Using the unnamed code at the PBEsol level, the formation energy, mean nearest-neighbour distance and density were worked out for 11 crystals of four elements, as the table shows. Unlike the other columns, the mean atomic mass required no calculation beyond the formula.

| crystal | structure | formation energy (eV/atom) | mean atomic mass (u) | mean nearest-neighbour distance (Å) | density (g/cm³) |
|---|---|---|---|---|---|
| CuAgAu4Sn6 | R3 | −0.149 | 139 | 2.7284 | 10.590 |
| Ag4Bi4Se7S | R3m | −0.255 | 116 | 2.8096 | 8.195 |
| TlCuSnN2 | P-4m2 | 0.665 | 83 | 2.2825 | 7.801 |
| ZrCo6Si3Ge3 | P-6m2 | −0.515 | 57 | 2.3780 | 7.781 |
| Zn3Hg3Te4Se2 | P3m1 | −0.283 | 122 | 2.6227 | 6.945 |
| ZrHfTi2Se8 | Pm | −1.138 | 83 | 2.6019 | 6.541 |
| LuYB4C4 | P4/m | −0.469 | 36 | 1.7377 | 6.065 |
| Ti2CoNiO6 | R3 | −2.119 | 31 | 1.9021 | 5.199 |
| KSrZr2O6 | P4/mmm | −2.914 | 41 | 2.2396 | 4.715 |
| Sr6CSN2 | P4/mmm | −0.373 | 60 | 2.6690 | 4.075 |
| ZnCoGe2S4 | P4/mmm | 0.039 | 50 | 2.2833 | 3.798 |

The mean atomic mass and the mean nearest-neighbour distance tended to go up together in this table. Not every pair followed this tendency. TlCuSnN2 had the higher mean atomic mass (83 u against 57 u for ZrCo6Si3Ge3), yet its mean nearest-neighbour distance was smaller: 2.2825 Å against 2.3780 Å. At one end of the range was Ag4Bi4Se7S, with a mean nearest-neighbour distance of 2.8096 Å. At the other was LuYB4C4, with 1.7377 Å.